Films with (001) faces, calculated net spin moment per atom and density of states near the Fermi level

Below are net spin moment per atom and density of states near the Fermi level of 14 films with (001) faces. All values come from r2SCAN calculations in the unnamed code. Structural relaxation preceded these calculations and was done with PBEsol.

```
crystal,crystal structure,film,net moment per atom (μB),DOS within 0.2 eV of the Fermi level (states/eV per atom)
Sr2VO4(001),I4/mmm,12.6 Å,0.1,0.3
CoRuSi2(001),P2_1,13.7 Å,0.2,0.3
CrB(001),Cmcm,8.7 Å,0.2,0.6
NbVSe4(001),P2_1/c,11.5 Å,0.3,0.4
Nb4CrN5(001),I4/mmm,11.0 Å,0.3,0.4
Al2Co3Si(001),–,"12 Å, Si at the surface",0.4,0.6
CrCoSi2(001),P2_1,9.0 Å,0.5,0.4
ZnAlCo4Cu2(001),–,"8 Å, Zn at the surface",0.8,0.6
CoCu(001),P2/m,6.1 Å,0.9,0.6
Mn3Te2Se4(001),–,"9 Å, Te at the surface",1.1,0.3
CoRh(001),C2/m,7.9 Å,1.4,1.1
Fe2Si(001),I4/mmm,8.8 Å,1.4,0.8
Co(001),fcc,8.7 Å,1.9,0.7
Fe3Co(001),–,"14 Å, Co at the surface",2.4,0.8
```

Of the crystals listed, Fe3Co(001) has the largest net spin moment per atom (2.4 μB) and Sr2VO4(001) the smallest net spin moment per atom (0.1 μB). In most cases, the density of states near the Fermi level increases as the net spin moment per atom does. An exception: the net spin moment per atom of Mn3Te2Se4(001) is larger than that of CrB(001) (1.1 μB against 0.2 μB), whereas its density of states near the Fermi level is lower (0.3 states/eV per atom against 0.6 states/eV per atom). The 3 crystals that contain chromium have a mean net spin moment per atom of 0.3 μB, the others one of 1.0 μB.